# Crystals of space group R-3 that contain oxygen and their lattice parameters a

Calculations with HSE06 in VASP provide the lattice parameters a of 14 crystals of space group R-3 that contain oxygen, which are given in the table below. The mean atomic mass follows from the formula and is therefore not a calculated result.

```
crystal	mean atomic mass (u)	a (Å)
La2MgTiO6	45	5.578
La2MgSiO6	43	5.390
La2AlInO6	52	5.643
Ba2LaRuO6	61	6.060
ZnSnO3	46	5.302
VAuO3	59	4.968
KTaO3	54	5.440
VCuO3	32	4.937
Ba2BiSbO6	70	6.068
CdPbO3	74	5.659
VAgO3	41	5.025
BaSbO3	61	5.992
HfZnO3	58	5.331
CoSnO3	45	5.294
```

Ba2BiSbO6 shows the largest lattice parameter a in the table (6.068 Å), while the smallest belongs to VCuO3 (4.937 Å). As the lattice parameter a increases, the mean atomic mass mostly increases too. Not every pair follows this pattern. For La2MgTiO6 the lattice parameter a is 5.578 Å and for VAuO3 it is 4.968 Å, so La2MgTiO6 has the larger lattice parameter a, yet the mean atomic mass of La2MgTiO6, 45 u, is lower than the 59 u of VAuO3. Although the lattice parameter a is almost equal for VAuO3 (4.968 Å) and VCuO3 (4.937 Å), the mean atomic mass differs markedly, at 59 u against 32 u. The lattice parameter a does not change in one direction along the series VCuO3 4.937 Å, VAgO3 5.025 Å, VAuO3 4.968 Å, although only one element is replaced by the next one down its group. Of the crystals in the table, 3 contain barium. Their mean lattice parameter a is 6.040 Å, and that of the others 5.324 Å. Whether all of these crystals can actually be made is not shown by calculations of this kind, and some of them exist only on paper.